For this part of the report we calculated the band gap and volume per atom of 14 crystals that contain sulfur using PBE in VASP, and the results are collected in the table.

| crystal | band gap (eV) | volume per atom (Å³) |
|---|---|---|
| ErS (zinc blende) | 0.0 | 30.1 |
| SnPbTeS (C2/m) | 0.2 | 29.9 |
| MgCdTeS (Cm) | 1.4 | 29.5 |
| Ag2P2Te3S3 (Cm) | 0.7 | 28.7 |
| GaAuTeS (R3m) | 0.0 | 26.8 |
| Mg2HgSe2S (Imm2) | 1.1 | 26.8 |
| Mg3HgS4 (Cm) | 1.7 | 24.0 |
| Mg3CdS4 (P-43m) | 2.6 | 23.8 |
| GeSb2S4 (I-4m2) | 0.0 | 23.5 |
| AgAu3S2 (C2/m) | 0.2 | 23.1 |
| Zn5SnS6 (P3m1) | 0.5 | 21.9 |
| Cu2AuAsS4 (P-42m) | 0.0 | 20.2 |
| Al2S3 (C2/m) | 1.7 | 19.2 |
| NiP2S4 (C2/m) | 0.0 | 18.7 |

Of all the crystals in the table, ErS has the largest volume per atom (30.1 Å³) and NiP2S4 the smallest (18.7 Å³). Knowing the volume per atom of a crystal in this table does not tell us much about its band gap. The volume per atom is almost the same for Mg3CdS4 (23.8 Å³) and GeSb2S4 (23.5 Å³), while the band gap differs clearly: 2.6 eV against 0.0 eV. On average, the volume per atom is 28.7 Å³ for the 4 crystals that contain tellurium and 23.1 Å³ for the rest.

Volumes from PBE tend to be a bit larger than measured ones, which makes the densities a bit too low.